The table lists 14 crystals that contain tungsten with their elastic constant C44, Poisson's ratio and elastic constant C11. We calculated these values with PET-OMAD-S, using UPET. We list the mean atomic mass for reference. It derives from the formula, not from the calculations.

| crystal | structure | C44 (GPa) | mean atomic mass (u) | Poisson's ratio | C11 (GPa) |
|---|---|---|---|---|---|
| ZrW3N4 | Pm-3m | 75 | 87.35 | 0.36 | 648.57 |
| NbW2CN2 | P-6m2 | 209 | 83.44 | 0.25 | 584.08 |
| TiWN2 | P-6m2 | 192 | 64.93 | 0.22 | 577.73 |
| W3Mo5N8 | P-3m1 | 222 | 71.46 | 0.26 | 564.87 |
| WN | WC type | 80 | 98.92 | 0.35 | 556.54 |
| W3Mo5N8 | P-6m2 | 211 | 71.46 | 0.28 | 545.21 |
| Ta4W5 | P-3m1 | 79 | 182.56 | 0.35 | 339.34 |
| W2Ge | I4/mmm | 85 | 146.77 | 0.35 | 314.72 |
| TaNbW2 | P4/mmm | 60 | 160.38 | 0.38 | 304.43 |
| TaWMoP3 | P-6 | 184 | 92.28 | 0.28 | 293.84 |
| WSn2 | P6_222 | 57 | 140.42 | 0.30 | 244.35 |
| Na2TiWO6 | R3 | 35 | 37.37 | 0.32 | 220.87 |
| SrWO4 | I4_1/a | 30 | 55.91 | 0.31 | 117.00 |
| BaWMoPbO8 | I-4 | 23 | 62.69 | 0.35 | 95.72 |

- We observe a positive trend between the elastic constant C44 and the elastic constant C11. Exceptions may occur.
- W3Mo5N8 (P-6m2) and ZrW3N4 run against this trend. W3Mo5N8 (P-6m2) has the higher elastic constant C44 (211 GPa against 75 GPa). Yet its elastic constant C11 is lower (545.21 GPa against 648.57 GPa).
- At 648.57 GPa, ZrW3N4 shows the highest elastic constant C11 of the set. BaWMoPbO8 shows the lowest, with 95.72 GPa.